# Computed change in volume per atom and distance to the site's neighbours for point defects in crystals that contain germanium

You'll find 13 point defects in crystals that contain germanium listed below together with their change in volume per atom and distance to the site's neighbours, each calculated with LDA using VASP.

| crystal | crystal structure | defect | change in volume (%) | mean distance to neighbours (Å) |
|---|---|---|---|---|
| SiGe9 | R3m | 11.1% P | −0.9 | 2.36 |
| Ge | P6_3/mmc | Si-doped, cell of 32 atoms | −0.7 | 2.41 |
| SiGe7 | P3m1 | Al-doped, cell of 32 atoms | 0.1 | 2.43 |
| MoSiGe | Pmn2_1 | 25% W | 0.1 | 2.62 |
| Zn4Si3GeN8 | P-4 | Mg-doped, cell of 32 atoms | 0.5 | 2.03 |
| Si3Ge5 | P-43m | 16.7% Ga | 0.6 | 2.40 |
| Si2GeSn | P-4m2 | 25% Pb, +2.4% biaxial strain in the (001) plane | 0.8 | 2.61 |
| Si3Ge4Pb | Amm2 | Bi-doped, cell of 32 atoms | 0.8 | 2.68 |
| GeO2 | P3_221 | 16.7% Al | 0.9 | 1.75 |
| SiGe4 | C2/m | 16.7% As | 1.2 | 2.49 |
| Si9Ge5 | C2 | 11.1% Mg | 3.2 | 2.57 |
| Si3Ge3N8 | P-6 | Sb-doped, cell of 28 atoms | 4.0 | 2.03 |
| SiGeO4 | I4_1md | Bi-doped, cell of 36 atoms | 5.3 | 2.10 |

I can't see any clear relation between distance to the site's neighbours and change in volume per atom in this table. The change in volume per atom ranges from −0.9 % for SiGe9 with 11.1% P up to 5.3 % for Bi-doped SiGeO4.